Calculated electron affinity, ionisation energy and minimum direct gap for films with (001) faces that contain oxygen

For 12 films with (001) faces that contain oxygen I calculated the electron affinity, ionisation energy and minimum direct gap with r2SCAN+D3(BJ)-ATM, using the unnamed code, and collected the results below.

| crystal | crystal structure | film | electron affinity (eV) | ionisation energy (eV) | minimum direct gap (eV) |
|---|---|---|---|---|---|
| ScVO4(001) | I4_1/a | 7.9 Å | 5.374 | 8.1 | 2.82 |
| LaBiO4(001) | C2/c | 10.3 Å | 4.804 | 5.9 | 1.18 |
| Zr5Si5S4O16(001) | – | 13 Å, S at the surface | 4.535 | 6.2 | 1.98 |
| Zr5Si5Se4O16(001) | – | 13 Å, Se at the surface | 4.287 | 5.0 | 1.01 |
| NbGaO4(001) | P2/c | 9.9 Å | 4.168 | 7.2 | 3.06 |
| SiGeN2O(001) | P2_1 | 4.8 Å | 3.766 | 6.7 | 3.24 |
| Mg4Zn3O7(001) | C2/m | 13.4 Å | 3.251 | 5.5 | 2.91 |
| ZrSiO4(001) | – | 13 Å, O at the surface | 3.157 | 7.7 | 4.67 |
| TaAlO4(001) | C2/m | 18.4 Å | 2.826 | 7.2 | 4.45 |
| ThGeO4(001) | I4_1/a | 8.6 Å | 2.504 | 7.0 | 4.53 |
| LaScO3(001) | Pnma | 11.3 Å | 1.677 | 5.8 | 4.14 |
| CaSO4(001) | Cmcm | 10.5 Å | 1.103 | 7.5 | 6.96 |

The largest electron affinity belongs to ScVO4(001) (5.374 eV), the smallest to CaSO4(001) (1.103 eV). Minimum direct gap and electron affinity tend to move in opposite directions here. The crystals with a larger minimum direct gap mostly show a smaller electron affinity. This does not hold for ScVO4(001) and Zr5Si5Se4O16(001), though: the minimum direct gap of ScVO4(001) is larger (2.82 eV compared with 1.01 eV), yet its electron affinity is larger than that of Zr5Si5Se4O16(001) (5.374 eV compared with 4.287 eV).